# Crystals of space group I-4m2: volume per atom and density

Ran 15 crystals of space group I-4m2 in GPAW with PBEsol. The table lists the resulting volume per atom and density. The mean atomic mass column comes from the formula, not from the calculations.

```json
[
  {"crystal": "YInMoSnS8", "mean atomic mass (u)": 56.24, "volume per atom (Å³)": 24.678, "density (g/cm³)": 3.784},
  {"crystal": "Ga3AsP2", "mean atomic mass (u)": 57.67, "volume per atom (Å³)": 21.386, "density (g/cm³)": 4.478},
  {"crystal": "Si3Sn2C", "mean atomic mass (u)": 55.61, "volume per atom (Å³)": 20.094, "density (g/cm³)": 4.596},
  {"crystal": "SiGeO4", "mean atomic mass (u)": 27.45, "volume per atom (Å³)": 9.678, "density (g/cm³)": 4.710},
  {"crystal": "Mg2HgSe2S", "mean atomic mass (u)": 73.20, "volume per atom (Å³)": 25.769, "density (g/cm³)": 4.717},
  {"crystal": "Ga2BAs3", "mean atomic mass (u)": 62.50, "volume per atom (Å³)": 19.632, "density (g/cm³)": 5.287},
  {"crystal": "Ge5C", "mean atomic mass (u)": 62.53, "volume per atom (Å³)": 18.901, "density (g/cm³)": 5.493},
  {"crystal": "SnSeSN2", "mean atomic mass (u)": 51.55, "volume per atom (Å³)": 15.349, "density (g/cm³)": 5.577},
  {"crystal": "GeAs2Te2S2", "mean atomic mass (u)": 77.40, "volume per atom (Å³)": 22.614, "density (g/cm³)": 5.683},
  {"crystal": "SnBiSbTe4", "mean atomic mass (u)": 137.12, "volume per atom (Å³)": 33.447, "density (g/cm³)": 6.808},
  {"crystal": "GeBiSbTe4", "mean atomic mass (u)": 130.54, "volume per atom (Å³)": 31.261, "density (g/cm³)": 6.934},
  {"crystal": "PbBiSbTe4", "mean atomic mass (u)": 149.76, "volume per atom (Å³)": 34.428, "density (g/cm³)": 7.223},
  {"crystal": "TiWO4", "mean atomic mass (u)": 49.28, "volume per atom (Å³)": 10.812, "density (g/cm³)": 7.569},
  {"crystal": "SrTaNiAs2", "mean atomic mass (u)": 95.42, "volume per atom (Å³)": 20.115, "density (g/cm³)": 7.877},
  {"crystal": "CoNi2Pd", "mean atomic mass (u)": 70.68, "volume per atom (Å³)": 11.583, "density (g/cm³)": 10.133}
]
```

Volume per atom runs from 9.678 Å³ for SiGeO4 up to 34.428 Å³ for PbBiSbTe4. Mean atomic mass and volume per atom tend to rise together here. There are exceptions. One case that does not fit: CoNi2Pd against YInMoSnS8. The mean atomic mass of CoNi2Pd is higher (70.68 u against 56.24 u). Its volume per atom is smaller (11.583 Å³ against 24.678 Å³).